### Maximum atomic spin moment, distance to the site's neighbours and change in volume per atom calculated for silver-doped crystals

The table below gives maximum atomic spin moment, distance to the site's neighbours and change in volume per atom for 13 silver-doped crystals. All values were obtained from PBEsol calculations carried out in GPAW.

<table>
<tr><th>crystal</th><th>crystal structure</th><th>defect</th><th>max. spin moment of an atom (μB)</th><th>mean distance to neighbours (Å)</th><th>change in volume (%)</th></tr>
<tr><td>Mg4H7F</td><td>Amm2</td><td>Ag-doped, cell of 24 atoms</td><td>0.256</td><td>1.926</td><td>2.78</td></tr>
<tr><td>Si3GeO8</td><td>C2</td><td>Ag-doped, cell of 24 atoms</td><td>0.105</td><td>1.945</td><td>1.60</td></tr>
<tr><td>Cs2PdF6</td><td>Fm-3m</td><td>Ag-doped, cell of 36 atoms</td><td>0.411</td><td>1.981</td><td>0.40</td></tr>
<tr><td>SiO2</td><td>I4_1/amd</td><td>Ag-doped, cell of 30 atoms</td><td>0.379</td><td>1.983</td><td>4.93</td></tr>
<tr><td>Mg2Ti3O8</td><td>P6_3mc</td><td>Ag-doped, cell of 26 atoms</td><td>0.354</td><td>2.115</td><td>3.02</td></tr>
<tr><td>CsCdF3</td><td>cubic perovskite</td><td>Ag-doped, cell of 35 atoms</td><td>0.504</td><td>2.242</td><td>−0.29</td></tr>
<tr><td>MnZnS2</td><td>P3m1</td><td>Ag-doped, cell of 36 atoms</td><td>4.132</td><td>2.466</td><td>−0.66</td></tr>
<tr><td>MnGa2Se4</td><td>I-4</td><td>Ag-doped, cell of 35 atoms</td><td>3.977</td><td>2.584</td><td>−0.43</td></tr>
<tr><td>MnS</td><td>R-3m</td><td>Ag-doped, cell of 28 atoms</td><td>3.936</td><td>2.636</td><td>0.63</td></tr>
<tr><td>CsCoCl3</td><td>P6_3/mmc</td><td>Ag-doped, cell of 30 atoms</td><td>2.504</td><td>2.654</td><td>2.59</td></tr>
<tr><td>Ca2Br3Cl</td><td>Pm</td><td>Ag-doped, cell of 24 atoms</td><td>0.304</td><td>2.717</td><td>−2.08</td></tr>
<tr><td>Ca2AsCl</td><td>P3m1</td><td>Ag-doped, +1.5% biaxial strain in the (0001) plane, cell of 36 atoms</td><td>0.075</td><td>2.853</td><td>0.83</td></tr>
<tr><td>Sr3CaSe4</td><td>Pm-3m</td><td>Ag-doped, cell of 32 atoms</td><td>0.172</td><td>2.936</td><td>−1.91</td></tr>
</table>

Sorting the crystals by maximum atomic spin moment does not bring any clear order into their changes in volume per atom.